# Table: static permittivity, maximum zone-centre phonon frequency without LO shift, elastic constant C33 and electronic permittivity for crystals that contain tin

Below are the static permittivity, maximum zone-centre phonon frequency without LO shift, elastic constant C33 and electronic permittivity of 8 crystals that contain tin. None of these numbers comes from experiment. They were all calculated in the unnamed code at the PBE level.

```
crystal    structure  static relative permittivity  max. phonon at Γ, no LO shift (cm⁻¹)  C33 (GPa)  electronic relative permittivity
Li2SnF6        P-31m                           7.9                                   531     108.00                              2.25
SnSiO4           I-4                           5.1                                   920      38.14                              2.63
SnO2          P3_121                           7.5                                   760      43.03                              3.63
Mg2SiSnN4        I-4                           9.7                                   750     182.23                              5.30
Ti3Sn3N8         P-6                          16.6                                   793     259.27                              6.98
Si4SnC5         P3m1                          11.2                                   904     477.38                              7.65
Si4SnC5          R3m                          11.2                                   907     471.86                              7.67
SiSnC2        P6_3mc                          12.2                                   856     396.41                              8.45
```

A rough rule holds in this set. A higher electronic permittivity tends to come with a higher elastic constant C33. Treat it as a tendency only. Here is a case that breaks the rule. SiSnC2 has an electronic permittivity of 8.45, Si4SnC5 (P3m1) one of 7.65. So the electronic permittivity is higher for SiSnC2. Its elastic constant C33 is 396.41 GPa, though, and that is lower than 477.38 GPa for Si4SnC5 (P3m1).

For Si4SnC5 (P3m1) the elastic constant C33 is 477.38 GPa. No crystal in the table goes above that. For SnSiO4 it is 38.14 GPa, and none goes below. In this table, 3 crystals contain carbon. Their mean elastic constant C33 is 448.55 GPa. The remaining crystals average 126.13 GPa.